For this sheet I ran RPBE calculations in SIESTA 5.4.2 on 18 crystals of three elements. The table gives the resulting mean nearest-neighbour distances. I obtained the mean atomic mass from the formula of each crystal, not from the calculations.

```
crystal,mean atomic mass (u),mean nearest-neighbour distance (Å)
VMoN2 (Imm2),43.73,2.1357
Ni2SiGe (Pmc2_1),54.53,2.3432
Si3GeO8 (C2),23.74,1.6596
RbHgF3 (cubic perovskite),68.61,2.5231
Ni2SiGe (P2_1/m),54.53,2.3463
SrZrO3 (cubic perovskite),45.37,2.2787
NaCuO (I4/mmm),34.18,2.0664
La4As3N (Pm-3m),99.30,3.0441
KNbO3 (R3m),36.00,2.0769
TaNbN (P4/nmm),95.95,2.2464
LiAlO2 (P4_12_12),16.48,1.8369
B2SbP (P3m1),43.59,2.0706
MgZnO2 (P3m1),30.42,2.0235
Sc2GeTe4 (Cccm),96.13,2.9494
TiNi2B (Heusler),44.02,2.4204
LiTaO3 (R3c),47.18,1.9652
HfTaSi4 (F222),78.63,2.6043
NiAs2S6 (P-31m),44.54,2.3993
```

The mean nearest-neighbour distance is largest for La4As3N, with 3.0441 Å, and smallest for Si3GeO8, with 1.6596 Å. Crystals with a higher mean atomic mass mostly have a larger mean nearest-neighbour distance as well. Not every pair follows this. For TaNbN the mean atomic mass is 95.95 u and for TiNi2B it is 44.02 u, so TaNbN has the higher mean atomic mass, yet the mean nearest-neighbour distance of TaNbN, 2.2464 Å, is smaller than that of TiNi2B, 2.4204 Å. Nearly the same mean atomic mass does not mean the same mean nearest-neighbour distance here: TaNbN has 95.95 u and 2.2464 Å, Sc2GeTe4 has 96.13 u and 2.9494 Å.